Crystals that contain gallium and their calculated density, static permittivity and refractive index

This table gives the density, static permittivity and refractive index of 6 crystals that contain gallium, as obtained from PBEsol calculations carried out in the unnamed code.

```
crystal	structure	density (g/cm³)	static relative permittivity	long-wavelength refractive index
Ga2O3	C2/m	5.90	12	2.04
AlGaCu2O4	P2/m	5.74	10	2.42
NbGaO4	C2/m	5.04	16	2.14
YScAlGaN4	Pm	4.53	13	2.52
LiGaSe2	I-42d	4.23	9	2.45
Al7GaAs8	P-4m2	3.90	12	3.16
```

The density ranges from 3.90 g/cm³ for Al7GaAs8 to 5.90 g/cm³ for Ga2O3. Looking down the table, one sees that the density mostly runs opposite to the refractive index: crystals with a higher refractive index usually have a lower density. AlGaCu2O4 is an exception to this trend: its refractive index is higher than that of NbGaO4 (2.42 against 2.14), yet its density is higher (5.74 g/cm³ against 5.04 g/cm³). For the 3 crystals that contain oxygen, the mean density comes to 5.56 g/cm³. The other crystals give a mean of 4.22 g/cm³.